# Table: density and formation energy of crystals of space group Pnma

Entries: 19 crystals of space group Pnma. Columns: density and formation energy, as calculated with PBEsol in VASP 6.6.1.

```
crystal,density (g/cm³),formation energy (eV/atom)
GdScO3,6.73,-3.6292
LiNbO3,4.69,-2.6498
Al2GeO5,3.88,-2.5960
Li3PO4,2.45,-2.4870
ZnSiO3,5.65,-2.1764
InPO4,4.66,-2.1128
BaZrSe3,5.85,-1.6839
InBiO3,9.04,-1.4618
Zr2CN,7.04,-1.3181
LaSi,5.60,-0.7782
CuBiO2,8.84,-0.7686
FeP,6.57,-0.7630
Rh2P,10.10,-0.6851
FeCoP,7.71,-0.6588
TiTaSi,8.94,-0.6294
MnIrSi,11.27,-0.5212
WP,12.47,-0.4608
Bi2Se2S,7.56,-0.3617
GaAu,12.75,-0.2549
```

GaAu has the highest formation energy (-0.2549 eV/atom), GdScO3 the lowest (-3.6292 eV/atom). As a rule, though not without exceptions, a crystal with a higher formation energy also has a higher density. The comparison between InPO4 and GdScO3 breaks the pattern. The formation energy is -2.1128 eV/atom for InPO4 and -3.6292 eV/atom for GdScO3, but the density of InPO4, 4.66 g/cm³, is lower than the 6.73 g/cm³ found for GdScO3. The 8 crystals that contain oxygen have a mean formation energy of -2.2352 eV/atom. The others average -0.7377 eV/atom.